Crystals that contain copper, calculated effective hole mass, formation energy and transverse speed of sound

The table lists the effective hole mass, formation energy and transverse speed of sound of 9 crystals that contain copper. All values were calculated with PBE in the unnamed code.

\begin{tabular}{lrrrr}
\hline
crystal & structure & hole mass (mₑ) & formation energy (eV/atom) & transverse speed of sound (km/s) \\
\hline
AlCuSe2 & I-42d & 0.3 & -0.6275 & 2.490 \\
BaCuAgO2 & C2/c & 0.9 & -1.2566 & 1.731 \\
Li2CuMo2O8 & P-1 & 2.6 & -1.8284 & 2.816 \\
GaCd2CuS4 & I-42m & 0.4 & -0.6013 & 2.299 \\
GaCuSeS & P-4 & 0.2 & -0.5255 & 2.564 \\
Cu4SO & P-43m & 0.4 & -0.2514 & 0.920 \\
NbCu3Se3S & R3m & 0.6 & -0.5535 & 2.150 \\
Cu3AgSO & R3m & 0.7 & -0.2367 & 1.230 \\
CuAg3SO & R3m & 0.5 & -0.1453 & 0.662 \\
\hline
\end{tabular}

In most cases, where the transverse speed of sound is higher, the formation energy is lower. Compare GaCuSeS and BaCuAgO2. GaCuSeS has the higher transverse speed of sound, 2.564 km/s against 1.731 km/s. Its formation energy, -0.5255 eV/atom, is still higher than the -1.2566 eV/atom of BaCuAgO2. Of all entries, Li2CuMo2O8 shows the highest transverse speed of sound, 2.816 km/s. At the other end is CuAg3SO, with 0.662 km/s. Group 1: the 3 crystals that contain silver, mean transverse speed of sound 1.208 km/s. Group 2: all others, mean transverse speed of sound 2.207 km/s.